# A worked example: distance to the site's neighbours and change in volume per atom in point defects in crystals that contain arsenic

Each row of the table is one of 12 point defects in crystals that contain arsenic, and the columns give the distance to the site's neighbours and change in volume per atom. These values were obtained by calculation with GFN1-xTB in tblite.

```
crystal,crystal structure,defect,mean distance to neighbours (Å),change in volume (%)
AlGaAsP,I2_12_12_1,"Te-doped, cell of 32 atoms",2.692,3.36
BAs,wurtzite,"Sn-doped, −2% biaxial strain in the (0001) plane, cell of 36 atoms",2.193,0.62
Al2GaAs3,Immm,10% Si,2.545,-0.03
Al2GaAs2P,P3m1,"Te-doped, cell of 24 atoms",2.620,3.86
Al2Ga3SbAs4,R3m,"Si-doped, cell of 30 atoms",2.372,-0.29
AlGa2As3,Cm,"12.5% Zn, −1.6% biaxial strain in the (10-10) plane",2.521,0.00
Ga2AsP,R3m,"Ge-doped, cell of 28 atoms",2.568,0.69
Al3Ga3As4P2,Cm,11.1% Hg,2.673,1.45
AlAs,zinc blende,"Sn-doped, cell of 54 atoms",2.684,1.05
In4As3P,Pmm2,"16.7% S, +3.6% biaxial strain in the (001) plane",2.629,0.44
Al5GaAs6,P3m1,5% Si,2.379,0.89
Ga4InAs5,I-4,8.33% Be,2.304,-2.75
```

For change in volume per atom, the table runs from -2.75 % for Ga4InAs5 with 8.33% Be up to 3.86 % for Te-doped Al2GaAs2P. In this table, change in volume per atom and distance to the site's neighbours tend to move in the same direction, with a larger change in volume per atom in most cases pairing with a larger distance to the site's neighbours. The trend breaks for Sn-doped BAs and Al2GaAs3 with 10% Si: Sn-doped BAs has a larger change in volume per atom (0.62 %, against -0.03 % for Al2GaAs3 with 10% Si), but the distance to the site's neighbours of Sn-doped BAs is smaller, at 2.193 Å against 2.545 Å.